**A table of crystals that contain sulfur with their density, volume per atom and formation energy**

The following table holds 9 crystals that contain sulfur. For each of them the density, volume per atom and formation energy were calculated with PET-OMat-S, and the program used was UPET.

```
crystal,structure,density (g/cm³),volume per atom (Å³),formation energy (eV/atom)
Zn2HgS3,P1,5.831,20.29,-0.423
AgMo6S8,R-3,5.623,18.51,-0.663
NaZrS2,R3m,3.649,20.29,-1.506
Cd5Hg3SeS7,R3m,5.661,26.90,-0.451
AlGaIn2S6,R3,4.208,20.47,-0.613
Li2AlInSeS3,P1,3.048,22.53,-1.091
Mg4Hg4Se3S5,R3m,5.098,26.40,-0.726
CoCu2SnS4,Fmm2,4.547,19.77,-0.326
Ga4Ag2As2Se3S,C2,5.138,24.60,-0.400
```

- The volume per atom is largest for Cd5Hg3SeS7, at 26.90 Å³, and smallest for AgMo6S8, at 18.51 Å³.
- Knowing the volume per atom of a crystal in this table tells us little about its formation energy.
- Although NaZrS2 and AlGaIn2S6 are nearly equal in volume per atom, at 20.29 Å³ and 20.47 Å³, they differ clearly in formation energy, at -1.506 eV/atom and -0.613 eV/atom.
- Of the crystals in the table, 4 contain selenium. Their mean volume per atom is 25.11 Å³, while that of the others is 19.87 Å³.